**Calculated minimum direct gap, electron affinity, mean nearest-neighbour distance and ionisation energy for films with (001) faces**

12 films with (001) faces. Columns: minimum direct gap, electron affinity, mean nearest-neighbour distance and ionisation energy. Values calculated with PBE, run in the unnamed plane-wave code.

| crystal | crystal structure | film | minimum direct gap (eV) | electron affinity (eV) | mean nearest-neighbour distance (Å) | ionisation energy (eV) |
|---|---|---|---|---|---|---|
| SiGeN2O(001) | P2_1 | 9.7 Å | 2.768 | 3.9 | 1.71 | 6.4 |
| SiGeO4(001) | P2_1/c | 9.4 Å | 2.642 | 4.5 | 1.74 | 7.1 |
| Al2O3(001) | C2/m | 16.5 Å | 2.827 | 3.7 | 1.78 | 6.5 |
| GaInO3(001) | C2/m | 17.9 Å | 0.531 | 5.9 | 1.92 | 6.4 |
| TaInO4(001) | P2/c | 10.4 Å | 2.627 | 4.1 | 1.95 | 6.7 |
| In2WO6(001) | P4_2/mnm | 4.8 Å | 0.971 | 4.3 | 1.98 | 5.2 |
| MgO(001) | rock salt | 17.0 Å | 3.629 | 1.6 | 2.12 | 5.2 |
| ScInN2(001) | – | 9 Å, In at the surface | 0.588 | 3.6 | 2.25 | 4.0 |
| LiBr(001) | rock salt | 8.3 Å | 4.911 | 1.8 | 2.68 | 6.6 |
| PbS(001) | rock salt | 12.1 Å | 1.366 | 3.1 | 2.75 | 4.5 |
| KSbSe2(001) | P2/c | 18.8 Å | 1.240 | 3.6 | 2.76 | 4.8 |
| RbCl(001) | rock salt | 10.0 Å | 4.684 | 1.3 | 3.32 | 6.0 |

The largest mean nearest-neighbour distance belongs to RbCl(001) (3.32 Å) and the smallest to SiGeN2O(001) (1.71 Å). Where the electron affinity is larger, the mean nearest-neighbour distance is mostly smaller. KSbSe2(001) vs MgO(001): the electron affinity of KSbSe2(001) is larger (3.6 eV vs 1.6 eV), its mean nearest-neighbour distance larger (2.76 Å vs 2.12 Å). Contrary to the trend.